Results for maximum atomic spin moment and work function of films with (110) faces

This table contains 10 films with (110) faces. Their maximum atomic spin moment and work function were computed in CP2K 2026.2 with PBEsol.

| crystal | crystal structure | film | max. spin moment of an atom (μB) | work function (eV) |
|---|---|---|---|---|
| MnNi2Sb(110) | Heusler | 6.3 Å | 4.292 | 4.6 |
| MnZn(110) | CsCl type | 10.4 Å | 3.753 | 4.6 |
| FeRu2Sn(110) | Heusler | 8.7 Å | 3.216 | 4.7 |
| FeNiB(110) | Fmmm | 5.3 Å | 3.050 | 4.6 |
| AlFeCoNi(110) | – | 8 Å, Fe at the surface | 2.996 | 5.0 |
| FeCo(110) | CsCl type | 5.9 Å | 2.876 | 4.9 |
| Fe2RuPb(110) | Heusler | 4.3 Å | 2.860 | 4.3 |
| Fe3Sn(110) | Fm-3m | 8.4 Å | 2.759 | 4.4 |
| Ti2W3(110) | – | 11 Å, Ti at the surface | 0.090 | 4.6 |
| Al2CoIr(110) | P4/mmm | 8.3 Å | 0.000 | 5.1 |

The work function does not follow the maximum atomic spin moment in any clear way here. The largest maximum atomic spin moment in the table is found for MnNi2Sb(110) (4.292 μB), the smallest for Al2CoIr(110) (0.000 μB).